**Table of distance to the site's neighbours and change in volume per atom for point defects in crystals that contain scandium**

The table below gives the distance to the site's neighbours and change in volume per atom of 17 point defects in crystals that contain scandium, all calculated with PET-OMat-S in UPET 0.3.1.

| crystal | crystal structure | defect | mean distance to neighbours (Å) | change in volume (%) |
|---|---|---|---|---|
| ScInO3 | R3c | Sn-doped, cell of 40 atoms | 2.131 | -0.39 |
| ScTe | NiAs type | Ti-doped, cell of 36 atoms | 2.914 | -0.56 |
| Sc3InB | Pm-3m | N-doped, cell of 35 atoms | 2.275 | -2.07 |
| Sc5Al3N8 | P-6m2 | 4.17% C | 2.106 | 0.55 |
| YScGaN3 | P3m1 | O-doped, cell of 24 atoms | 2.318 | 0.40 |
| ScGaN2 | R-3m | 12.5% Si | 2.540 | 15.61 |
| YScN2 | P3m1 | Ca-doped, cell of 36 atoms | 2.450 | 1.64 |
| Sc2InN3 | P-3m1 | Cd-doped, cell of 36 atoms | 2.402 | 1.01 |
| ScRu | CsCl type | 6.25% Zr | 2.766 | 0.26 |
| ScSn2 | I4_1/amd | 12.5% Hf | 3.261 | -0.43 |
| Sc4InN5 | R-3m | 25% Ca | 2.460 | 5.36 |
| Y3Sc2In3N8 | Pm | Zr-doped, cell of 32 atoms | 2.130 | 0.65 |
| YSc5N6 | Pmmm | Pb-doped, cell of 24 atoms | 2.387 | 2.59 |
| NaSc2AgTe2Se2 | P4/mmm | Mg-doped, cell of 32 atoms | 2.850 | 0.21 |
| ScZnAlO4 | R3m | Cu-doped, −3% biaxial strain in the (0001) plane, cell of 28 atoms | 1.965 | 0.08 |
| Sc2GaInO6 | R3 | Sn-doped, cell of 40 atoms | 2.103 | 1.39 |
| YScSi2O7 | C2 | Sb-doped, cell of 33 atoms | 1.978 | 3.22 |

No consistent connection between the distance to the site's neighbours and the change in volume per atom can be seen among these crystals. The 4 crystals that contain oxygen have a mean distance to the site's neighbours of 2.044 Å, against 2.528 Å for the others. At one end of the range stands ScSn2 with 12.5% Hf, with a distance to the site's neighbours of 3.261 Å. At the other stands Cu-doped ScZnAlO4, with 1.965 Å.